**Band gaps for crystals of space group Pnnm, as calculated**

Calculations with optB86b-vdW in VASP 6.6.1 give the band gaps for the 10 crystals of space group Pnnm in the table below. Before these calculations, the structures were relaxed with a different method, PBEsol. The mean atomic mass is not a result of the calculations. It follows directly from the formula of each crystal.

| crystal | band gap (eV) | mean atomic mass (u) |
|---|---|---|
| MoSb2 | 0.000 | 113.16 |
| CdAg3 | 0.000 | 109.00 |
| WSb2 | 0.000 | 142.45 |
| PtGe2 | 0.000 | 113.45 |
| InSe | 0.290 | 96.90 |
| LiCuS2 | 0.382 | 33.65 |
| LiAgS2 | 0.430 | 44.73 |
| InS | 0.863 | 73.44 |
| LiAuS2 | 0.956 | 67.01 |
| CaBr2 | 4.553 | 66.63 |

A clear trend appears in LiCuS2 0.382 eV, LiAgS2 0.430 eV, LiAuS2 0.956 eV: as one element moves down its group, the band gap goes up at each step. On the whole, the mean atomic mass is lower where the band gap is larger, although this is a tendency and not a strict rule. LiAuS2 and LiCuS2 go against the tendency. Although the band gap of LiAuS2 is larger (0.956 eV versus 0.382 eV), its mean atomic mass is higher than that of LiCuS2 (67.01 u versus 33.65 u).